The table lists the bulk modulus, effective electron mass and band gap of 12 crystals that contain oxygen, calculated with PBE in CP2K 2026.2. No calculation is needed for the mean atomic mass, which the formula fixes.

\begin{tabular}{lrrrr}
\hline
crystal & bulk modulus (GPa) & electron mass (mₑ) & band gap (eV) & mean atomic mass (u) \\
\hline
Si2N2O (Imm2) & 118 & 0.54 & 4.7 & 20.0 \\
LaScB2O6 (R-3) & 134 & 1.83 & 4.6 & 30.1 \\
LaAlO3 (R-3c) & 178 & 0.67 & 4.0 & 42.8 \\
Ti2GeO6 (C2) & 14 & 1.81 & 3.6 & 29.4 \\
La2Si2O7 (Fd-3m) & 188 & 0.33 & 3.5 & 40.5 \\
HfZnO3 (R3c) & 168 & 0.39 & 3.4 & 58.4 \\
SrZrO3 (cubic perovskite) & 152 & 0.49 & 3.3 & 45.4 \\
SrCaO2 (P-6m2) & 87 & 0.75 & 3.1 & 39.9 \\
YNbGe2O8 (I-4) & 180 & 1.44 & 2.7 & 37.9 \\
ZrSi2GeO8 (P2/m) & 230 & 0.63 & 1.4 & 29.0 \\
Sr4Sb2O (I4/mmm) & 41 & 0.20 & 1.0 & 87.1 \\
Y2Te2O (P-6m2) & 60 & 0.47 & 0.6 & 89.8 \\
\hline
\end{tabular}

No clear link between mean atomic mass and bulk modulus appears in these data. The highest bulk modulus in the table belongs to ZrSi2GeO8 (230 GPa), the lowest to Ti2GeO6 (14 GPa). Averaged over the 3 entries that contain silicon, the bulk modulus is 179 GPa. For the rest it is 113 GPa.